**Crystals of three elements: computed maximum zone-centre phonon frequency without LO shift, minimum optical phonon frequency and mean nearest-neighbour distance**

We calculate the maximum zone-centre phonon frequency without LO shift, minimum optical phonon frequency and mean nearest-neighbour distance of 9 crystals of three elements with PET-OMat-S, using UPET 0.3.1, and collect the results in the table below.

```
crystal   structure  max. phonon at Γ, no LO shift (cm⁻¹)  min. optical phonon at Γ (cm⁻¹)  mean nearest-neighbour distance (Å)
Nb6CN5         P2/m                                695.98                          -208.82                                2.195
Y3Ga4N7        C2/m                                668.76                          -271.05                                2.122
Ti2SiC         Pmmn                                639.30                          -131.26                                2.189
Y3CoO6        P-62m                                585.69                          -105.80                                2.052
Al3Cu2Ru     P4/mmm                                386.78                           113.61                                2.582
Li3LaBi2      P-3m1                                338.19                            60.68                                2.950
Ta6AlGa        Pm-3                                282.24                            67.29                                2.669
Zn3Se2S       I-4m2                                281.47                            65.67                                2.430
Ta2WGe3        Cmcm                                273.12                           -84.66                                2.585
```

Crystals with a higher maximum zone-centre phonon frequency without LO shift mostly have a lower minimum optical phonon frequency. Al3Cu2Ru departs from this tendency. Its maximum zone-centre phonon frequency without LO shift is higher than that of Ta2WGe3 (386.78 cm⁻¹ against 273.12 cm⁻¹), but its minimum optical phonon frequency is higher (113.61 cm⁻¹ against -84.66 cm⁻¹). A negative value in the frequency column marks an imaginary mode. Where such a mode appears, the structure does not remain stable in this form.